Calculated values of maximum atomic spin moment and gap between filled and empty levels across point defects in crystals that contain aluminium

This table collects the calculated maximum atomic spin moment and gap between filled and empty levels of 11 point defects in crystals that contain aluminium. VASP serves for all calculations, which use rSCAN. A preceding relaxation with PBEsol provides the crystal structures used here.

```
crystal    crystal structure                                                                defect  max. spin moment of an atom (μB)  gap between filled and empty levels (eV)
Al3GaO6                   Cm                            Al vacancy (site 3 of 3), cell of 29 atoms                              0.58                                     0.136
ScAl2GaO6                 R3                                          Ga vacancy, cell of 39 atoms                              0.44                                     0.000
Al2O3                   R-3c                                      H interstitial, cell of 41 atoms                              0.37                                     3.024
AlInAsP                  R3m                                    In-on-P antisite, cell of 28 atoms                              0.32                                     0.000
AlN                 wurtzite  C-doped, +0.75% biaxial strain in the (0001) plane, cell of 36 atoms                              0.31                                     0.772
Al3InO6                   R3                                            Pb-doped, cell of 40 atoms                              0.27                                     0.311
V3Al3N8                   R3                                            Sn-doped, cell of 28 atoms                              0.25                                     0.000
Al2AsP                 P-4m2                                   Al-on-As antisite, cell of 32 atoms                              0.18                                     0.340
Al6As5P                   Cm                     Al-on-As antisite (site 2 of 3), cell of 36 atoms                              0.17                                     0.085
Y2AlN3                    R3                    N vacancy (next to 1 Al and 3 Y), cell of 23 atoms                              0.17                                     0.157
Al2SeS                     –                            Al-on-Se antisite, sheet, cell of 36 atoms                              0.06                                     0.000
```

No systematic connection between maximum atomic spin moment and gap between filled and empty levels appears in these data.